Net spin moment per atom and band gap on the k-point mesh in a set of crystals that contain manganese

For 7 crystals that contain manganese, the net spin moment per atom and band gap on the k-point mesh were calculated with r2SCAN using VASP, and the results are collected in the table below. Prior to these calculations, all structures had been relaxed using PBE+U. Gaps under 0.1 eV are given as zero.

```
crystal     structure  net moment per atom (μB)  gap on the k-point mesh (eV)
MgMn3Zn4O8         Cm                      0.31                           0.0
Sr2MnCoO5        Ima2                      0.00                           0.0
Rb2K2Mn2O5     P2_1/c                      0.73                           0.1
BaV4Mn3O12         P1                      0.95                           0.0
KNb3Mn2O10     P4/mmm                      0.62                           1.3
MnP2O7           P2_1                      0.30                           1.5
BaMnCuF7         C2/c                      0.00                           1.1
```

The net spin moment per atom and the band gap on the k-point mesh do not appear to be related in any consistent way here.